In the table, 18 crystals of space group Ima2 that contain fluorine are listed together with their lattice parameter b and formation energy, obtained from PBE+U calculations performed in VASP 6.6.1. The mean atomic mass in the table is not a calculated result but follows from the chemical formula.

```
crystal    mean atomic mass (u)  b (Å)  formation energy (eV/atom)
ZnCrTl2F7                    60  8.471                      −2.586
MgCrTl2F7                    56  8.453                      −2.918
Na2NiBiF7                    41  7.847                      −2.745
CaCrAg2F7                    40  7.856                      −2.703
MgCoAg2F7                    39  7.654                      −2.321
MnAlAg2F7                    39  7.778                      −2.672
MgFeAg2F7                    39  7.866                      −2.481
K2InNiF7                     35  8.223                      −2.840
Na2InCoF7                    32  7.763                      −2.794
Na2CrCdF7                    31  7.701                      −2.885
Li2InCoF7                    29  6.968                      −2.801
Na2ScMnF7                    25  7.782                      −3.462
Na2CaCoF7                    25  7.579                      −3.041
Na2CaFeF7                    25  7.654                      −3.209
Na2CaCrF7                    25  7.649                      −3.357
Li2ZnNiF7                    25  6.807                      −2.544
Li2ZnFeF7                    24  6.832                      −2.820
CaLi2CoF7                    22  6.635                      −3.084
```

A broad positive relation between mean atomic mass and lattice parameter b is observed: a higher mean atomic mass mostly goes with a larger lattice parameter b. A counterexample is MgCoAg2F7, whose mean atomic mass (39 u) is higher than that of Na2ScMnF7 (25 u) but whose lattice parameter b (7.654 Å) is smaller than the value for Na2ScMnF7 (7.782 Å). The 4 crystals that contain lithium have a mean lattice parameter b of 6.811 Å, against 7.877 Å for the rest.